# Films that contain silver: work function, surface energy and mean nearest-neighbour distance

The following 14 films that contain silver are listed with their work function, surface energy and mean nearest-neighbour distance, as calculated with PBEsol in the program VASP.

| crystal | crystal structure | film | work function (eV) | surface energy (J/m²) | mean nearest-neighbour distance (Å) |
|---|---|---|---|---|---|
| Ag2PdO2(010) | Immm | 4.5 Å | 5.15 | 0.9 | 2.121 |
| NiAg3(111) | Cu3Au type | 11.3 Å | 4.76 | 1.2 | 2.714 |
| InAgBi(100) | Imm2 | 8.0 Å | 4.08 | 0.4 | 2.866 |
| Ag3Au(11-20) | R-3m | 5.7 Å | 4.46 | 1.2 | 2.760 |
| Ag2Au3(001) | Immm | 21.5 Å | 4.30 | 1.2 | 2.833 |
| Li2AgP(0001) | P6_3/mmc | 11.4 Å | 1.94 | 0.5 | 2.498 |
| YAgSb2(100) | P4/nmm | 4.3 Å | 4.48 | 0.9 | 2.898 |
| CdAg3(0001) | P6_3/mmc | 9.6 Å | 4.67 | 0.9 | 2.880 |
| Mg2Ag(001) | I4/mmm | 20.2 Å | 3.32 | 0.8 | 2.817 |
| AgPd2Sn2(11-20) | P3m1 | 8.9 Å | 4.61 | 1.0 | 2.679 |
| Cu2AgSn2(100) | C2/m | 11.6 Å | 4.48 | 0.9 | 2.676 |
| TiAg3(111) | Cu3Au type | 4.7 Å | 4.40 | 1.1 | 2.691 |
| AlAg3(100) | Pmmn | 9.2 Å | 4.72 | 1.1 | 2.794 |
| MgAg3(100) | I4/mmm | 8.2 Å | 4.12 | 1.1 | 2.841 |

The work function does not follow the mean nearest-neighbour distance in any clear way for these crystals. Mg2Ag(001) and AlAg3(100) have nearly the same mean nearest-neighbour distance (2.817 Å and 2.794 Å) but clearly different values of the work function: 3.32 eV and 4.72 eV. Among these crystals, the mean nearest-neighbour distance is largest for YAgSb2(100) and smallest for Ag2PdO2(010), at 2.898 Å and 2.121 Å respectively.